Calculated values of the maximum atomic spin moments follow for 8 crystals that contain iridium. The method is LDA, and the program is FLEUR MaX-R8.1. Before these calculations, the structures were relaxed with PBE. The mean atomic mass comes from the formula alone, not from the calculations.

| crystal | structure | max. spin moment of an atom (μB) | mean atomic mass (u) |
|---|---|---|---|
| NiIr | Imma | 0.0 | 125.5 |
| TiIrO3 | R3c | 0.1 | 57.6 |
| Ni3Ir | R-3m | 0.6 | 92.1 |
| NiIr | Fd-3m | 0.6 | 125.5 |
| CoIr | R-3m | 1.3 | 125.6 |
| CoNi2Cu4Ir | Pm | 1.4 | 77.8 |
| Sr2NiIrO6 | I4/m | 1.6 | 52.2 |
| MnIr | P4/mmm | 1.9 | 123.6 |

- The largest maximum atomic spin moment belongs to MnIr (1.9 μB), the smallest maximum atomic spin moment to NiIr (Imma) (0.0 μB).
- In this table, the mean atomic mass and the maximum atomic spin moment show no clear relation.
- For NiIr (Imma), the mean atomic mass is 125.5 u and the maximum atomic spin moment is 0.0 μB. For MnIr, these are 123.6 u and 1.9 μB. The mean atomic mass is nearly the same, the maximum atomic spin moment clearly is not.